Computed volume per atom, band gap and density for crystals of space group Cc

For 11 crystals of space group Cc, the volume per atom, band gap and density were calculated with LDA in CP2K 2026.2. The values are collected in the following table. The mean atomic mass in the table is not a calculated result but follows directly from the chemical formula.

```
crystal     volume per atom (Å³)  band gap (eV)  density (g/cm³)  mean atomic mass (u)
Cu2SnS3                   19.010          0.000              5.0                 57.00
SiC3                       7.202          1.387              3.7                 16.03
MgZnSeS                   22.092          2.069              3.8                 50.18
Si5GeP8                   19.704          0.501              2.8                 32.92
BiSbTe3                   32.257          0.000              7.3                142.71
Si3Ge3N8                  11.126          3.864              4.4                 29.59
Al3GaP4                   19.935          1.460              2.9                 34.32
GeSeS                     23.615          1.609              4.3                 61.22
SiC                       10.540          0.000              3.2                 20.05
Si3GeSn2N8                12.323          2.450              4.9                 36.17
BiSbN2O                   15.539          0.375              8.0                 74.95
```

The volume per atom and the mean atomic mass tend to rise together: where the volume per atom is larger, the mean atomic mass is mostly higher too. The trend does not hold for MgZnSeS and BiSbN2O. Although the volume per atom of MgZnSeS is larger, at 22.092 Å³ compared with 15.539 Å³, its mean atomic mass is lower: 50.18 u against 74.95 u. Splitting the table by whether the crystals contain silicon gives a mean volume per atom of 12.179 Å³ for those 5 and 22.075 Å³ for the rest. Among these crystals, BiSbTe3 has the largest volume per atom, at 32.257 Å³, and SiC3 the smallest, at 7.202 Å³.